**Density of states near the Fermi level and maximum atomic spin moment across point defects in crystals that contain chromium**

This table gives density of states near the Fermi level and maximum atomic spin moment for 12 point defects in crystals that contain chromium. Calculations done in VASP at the r2SCAN level. Crystal structures: relaxed with PBEsol first. The values here were calculated on those.

| crystal | crystal structure | defect | DOS within 0.4 eV of the Fermi level (states/eV per atom) | max. spin moment of an atom (μB) |
|---|---|---|---|---|
| CrB2 | P6/mmm | Cr vacancy, cell of 23 atoms | 0.46 | 2.11 |
| CrCS | Pmn2_1 | Cr vacancy, cell of 23 atoms | 0.43 | 2.03 |
| CrSb2 | I4/mcm | Sb-on-Cr antisite, cell of 24 atoms | 0.54 | 3.12 |
| Cr2CoO4 | spinel | Ga-doped, cell of 28 atoms | 0.16 | 2.90 |
| Cr4InCuSe8 | F-43m | As-doped, cell of 28 atoms | 0.13 | 3.12 |
| TaCr3Ag2S8 | R-3m | Ag vacancy, cell of 27 atoms | 0.28 | 3.00 |
| CrO2 | rutile | 12.5% Fe | 0.26 | 2.21 |
| TaCrC2 | R-3m | 14.3% Mn | 0.33 | 2.72 |
| Cr2Se3 | R-3 | Cr vacancy (site 3 of 3), cell of 29 atoms | 0.30 | 3.00 |
| VCr2O4 | spinel | V vacancy, cell of 27 atoms | 0.16 | 3.02 |
| Ti2CrN3 | P-3m1 | Sn-doped, cell of 24 atoms | 0.34 | 2.67 |
| MnCrAs | P4/nmm | Fe-doped, cell of 24 atoms | 0.63 | 3.55 |

The density of states near the Fermi level of Fe-doped MnCrAs is the highest here, 0.63 states/eV per atom. That of As-doped Cr4InCuSe8 is the lowest, 0.13 states/eV per atom. No clear link between density of states near the Fermi level and maximum atomic spin moment in this table. Mean density of states near the Fermi level for the 3 crystals that contain oxygen: 0.19 states/eV per atom. For the rest: 0.38 states/eV per atom.